## The minimum direct gaps of crystals that contain cadmium

The table below holds 7 crystals that contain cadmium. Its columns give the minimum direct gaps. The values come from calculations with WC in Elk 10.4.9. Structure relaxation was done separately, with PBE. Note the difference in origin: the mean atomic mass is set by the formula, while the other values are calculated.

```
crystal  structure  mean atomic mass (u)  minimum direct gap (eV)
MgCdS2        P3m1                 50.21                     1.76
MgCdSe2       P3m1                 73.66                     1.15
MgCdTe2       P3m1                 97.98                     1.12
Cd4SeS3      P-43m                 78.10                     0.70
MgCdTeS        R3m                 74.09                     0.66
ZnCdTe2       P3m1                108.25                     0.50
Cd2HgS3       P3m1                 86.93                     0.22
```

- Look at the minimum direct gap and the mean atomic mass side by side. Where the minimum direct gap is larger, the mean atomic mass is mostly lower.
- Compare MgCdTe2 with MgCdTeS. The minimum direct gap of MgCdTe2 is larger, 1.12 eV against 0.66 eV. But the mean atomic mass of MgCdTe2 is higher, 97.98 u against 74.09 u.
- Down one group, in the series MgCdS2 1.76 eV, MgCdSe2 1.15 eV, MgCdTe2 1.12 eV, the minimum direct gap decreases steadily.